The table below lists the density and volume per atom of 12 crystals that contain terbium, as calculated with PBE in VASP. Mean atomic masses were derived from the formulas and are not outputs of the calculations.

| crystal | structure | mean atomic mass (u) | density (g/cm³) | volume per atom (Å³) |
|---|---|---|---|---|
| Tb2Y2H | P6/mmm | 99 | 4.1 | 40.23 |
| K3TbTe2 | R-3m | 89 | 4.2 | 35.41 |
| NaTbBr4 | P1 | 84 | 4.0 | 34.99 |
| Tb4S | I4/mmm | 134 | 6.4 | 34.59 |
| Tb2Y2H | I4/mmm | 99 | 5.4 | 30.68 |
| TbMo | CsCl type | 127 | 9.8 | 21.51 |
| TbW | WC type | 171 | 13.5 | 21.06 |
| TbIr2P | P4/mmm | 144 | 12.0 | 19.91 |
| TbW2Si3 | P4/mmm | 102 | 9.2 | 18.31 |
| TbOsB | P4/nmm | 120 | 11.0 | 18.15 |
| TbW2Si3 | C2/m | 102 | 10.0 | 16.90 |
| TbGa2O3 | P4/mmm | 58 | 6.0 | 15.96 |

The lowest density was calculated for NaTbBr4, 4.0 g/cm³, whereas TbW reaches the highest density in the set, 13.5 g/cm³. A broad positive relation between density and mean atomic mass is observed: a higher density mostly goes with a higher mean atomic mass. This does not hold for TbW2Si3 (C2/m) compared with Tb4S. With a higher density, 10.0 g/cm³ versus 6.4 g/cm³, TbW2Si3 (C2/m) nonetheless has a lower mean atomic mass, 102 u versus 134 u. Although the atoms of Tb4S are heavier, it is the less dense of the two, because they take up more room: 34.59 Å³ per atom against 16.90 Å³ for TbW2Si3 (C2/m). TbGa2O3 and Tb2Y2H (P6/mmm) likewise depart from the tendency. The density of TbGa2O3 is higher (6.0 g/cm³ versus 4.1 g/cm³), but its mean atomic mass of 58 u is lower than the 99 u obtained for Tb2Y2H (P6/mmm). The volume per atom is 40.23 Å³ for Tb2Y2H (P6/mmm) and 15.96 Å³ for TbGa2O3. This difference accounts for the lower density of Tb2Y2H (P6/mmm), even though its atoms are heavier. Separating the 3 crystals that contain tungsten from the others gives mean densities of 10.9 g/cm³ and 7.0 g/cm³, respectively.